## Crystals that contain scandium compared by shear modulus and Debye temperature

Below are the shear modulus and Debye temperature of 12 crystals that contain scandium, all calculated in Quantum ESPRESSO 7.5 at the PBEsol level.

\begin{tabular}{lrrr}
\hline
crystal & structure & shear modulus (GPa) & elastic Debye temperature (K) \\
\hline
LaSc2S4I & P4/mmm & 15 & 224.8 \\
YSc2InN4 & P4/mmm & 130 & 670.5 \\
ScInN2 & I-42d & 44 & 394.6 \\
ScAlIn2N4 & Cmmm & 117 & 621.2 \\
ScGa5N6 & P-4m2 & 78 & 545.2 \\
ScHfCo4Si4 & Cmmm & 108 & 542.6 \\
Sc4Al3Ru & Im-3m & 59 & 474.8 \\
Sc3InO & Pm-3m & 71 & 473.5 \\
ScP & rock salt & 68 & 553.1 \\
ScAuSn & half-Heusler & 50 & 278.2 \\
ScHf3N4 & Pm-3m & 183 & 580.7 \\
Sc3PbC & Pm-3m & 84 & 448.9 \\
\hline
\end{tabular}

The Debye temperature is highest for YSc2InN4, at 670.5 K, and lowest for LaSc2S4I, at 224.8 K. Where the shear modulus is higher, the Debye temperature tends to be higher too. The trend fails for Sc3PbC against ScP. With the higher shear modulus (84 GPa against 68 GPa), Sc3PbC has the lower Debye temperature (448.9 K against 553.1 K). The 5 crystals that contain nitrogen have a mean Debye temperature of 562.4 K, the others one of 428.0 K.